**Calculated formation energy, lattice parameter c, band gap and maximum zone-centre phonon frequency without LO shift of crystals of space group P3m1 that contain chlorine**

Each of the 6 crystals of space group P3m1 that contain chlorine in the table was calculated with PBEsol using the unnamed plane-wave code, and the columns give their formation energy, lattice parameter c, band gap and maximum zone-centre phonon frequency without LO shift.

```json
[
  {"crystal": "PbSbCl", "formation energy (eV/atom)": -0.0787, "c (Å)": 5.2413, "band gap (eV)": 0.00, "max. phonon at Γ, no LO shift (cm⁻¹)": 143.52},
  {"crystal": "GeSbCl", "formation energy (eV/atom)": -0.0636, "c (Å)": 5.3459, "band gap (eV)": 0.00, "max. phonon at Γ, no LO shift (cm⁻¹)": 208.74},
  {"crystal": "Li2BrCl", "formation energy (eV/atom)": -1.7596, "c (Å)": 6.4026, "band gap (eV)": 5.03, "max. phonon at Γ, no LO shift (cm⁻¹)": 368.66},
  {"crystal": "LiCuBrCl", "formation energy (eV/atom)": -1.0310, "c (Å)": 6.4154, "band gap (eV)": 1.27, "max. phonon at Γ, no LO shift (cm⁻¹)": 371.37},
  {"crystal": "Cu2ICl", "formation energy (eV/atom)": -0.2996, "c (Å)": 6.5089, "band gap (eV)": 0.45, "max. phonon at Γ, no LO shift (cm⁻¹)": 238.53},
  {"crystal": "CuAgCl2", "formation energy (eV/atom)": -0.3997, "c (Å)": 6.8226, "band gap (eV)": 0.32, "max. phonon at Γ, no LO shift (cm⁻¹)": 267.43}
]
```

The highest maximum zone-centre phonon frequency without LO shift in the table belongs to LiCuBrCl (371.37 cm⁻¹), the lowest to PbSbCl (143.52 cm⁻¹). If the crystals are compared in pairs, the one with the higher formation energy mostly has the lower maximum zone-centre phonon frequency without LO shift. GeSbCl and PbSbCl show that the rule can fail. The formation energy is higher for GeSbCl (−0.0636 eV/atom) than for PbSbCl (−0.0787 eV/atom), whereas the maximum zone-centre phonon frequency without LO shift is higher for GeSbCl (208.74 cm⁻¹) than for PbSbCl (143.52 cm⁻¹). Band gaps calculated with PBEsol are usually smaller than measured ones.